### Table of density of states near the Fermi level and substitution energy for boron-doped crystals

Calculations with PBEsol in GPAW give the density of states near the Fermi level and substitution energy of 11 boron-doped crystals. The table collects the results.

| crystal | crystal structure | defect | DOS within 0.4 eV of the Fermi level (states/eV per atom) | substitution energy (eV) |
|---|---|---|---|---|
| Si5GeC4 | Cm | B-doped, cell of 30 atoms | 0.07 | 0.1 |
| SiGe2Sn | R3m | B-doped, cell of 32 atoms | 0.10 | 1.1 |
| Si2Ge7Sn | R3m | B-doped, cell of 30 atoms | 0.10 | 0.9 |
| Si5C | I-4m2 | B-doped, cell of 30 atoms | 0.15 | −0.8 |
| Si5Ge3C2 | R3m | B-doped, cell of 30 atoms | 0.15 | −1.4 |
| TaWCN | Pmm2 | B-doped, cell of 32 atoms | 0.17 | 0.8 |
| Si3GeC2 | I-4m2 | B-doped, cell of 30 atoms | 0.18 | −0.6 |
| Si2GeC | R3m | B-doped, cell of 32 atoms | 0.19 | −0.9 |
| Si3C | P3m1 | B-doped, cell of 36 atoms | 0.20 | −1.2 |
| MgZrInC | P-6m2 | B-doped, cell of 32 atoms | 0.33 | 1.0 |
| W2C | Pbcn | B-doped, cell of 24 atoms | 0.46 | −0.2 |

For these crystals, the substitution energy and the density of states near the Fermi level appear to be unrelated.